Using CP2K 2026.2 at the rev-vdW-DF2 level, we have calculated the volume per atom and density of 13 crystals that contain antimony. The results are collected in the table below. Values of the mean atomic mass are derived from the formula rather than from the calculations.

| crystal | structure | volume per atom (Å³) | mean atomic mass (u) | density (g/cm³) |
|---|---|---|---|---|
| Ge4Bi3SbTe10 | Pm | 33.9 | 128.6 | 6.301 |
| SbTe | P-3m1 | 33.7 | 124.7 | 6.151 |
| AlCuSb4Te8 | C2/m | 30.6 | 114.2 | 6.200 |
| GaSb | wurtzite | 30.1 | 95.7 | 5.277 |
| ScSb3Te3Se3 | R3m | 29.7 | 103.0 | 5.750 |
| AlGe2SbTe5 | P3m1 | 29.4 | 103.6 | 5.852 |
| GeSb2Te2Se2 | R3m | 29.2 | 104.2 | 5.923 |
| AlBSb2 | Pmma | 27.0 | 70.3 | 4.323 |
| Ge2SnSb2Se6 | R3m | 26.8 | 89.2 | 5.523 |
| LiZnSb | P4/nmm | 21.3 | 64.7 | 5.037 |
| B2SbN | P-6m2 | 15.6 | 39.3 | 4.177 |
| PbSb2O6 | P-31m | 15.5 | 60.7 | 6.489 |
| Sb2O5 | Cmcm | 14.8 | 46.2 | 5.199 |

A higher mean atomic mass is, for the most part, accompanied by a larger volume per atom. GeSb2Te2Se2 and GaSb run counter to this tendency. The mean atomic mass of GeSb2Te2Se2 (104.2 u) exceeds that of GaSb (95.7 u), whereas the volume per atom of GeSb2Te2Se2 (29.2 Å³) is smaller than that of GaSb (30.1 Å³). Across the table, the volume per atom spans from 14.8 Å³ in Sb2O5 up to 33.9 Å³ in Ge4Bi3SbTe10. The mean volume per atom is 31.1 Å³ for the 6 crystals that contain tellurium and 21.6 Å³ for all others.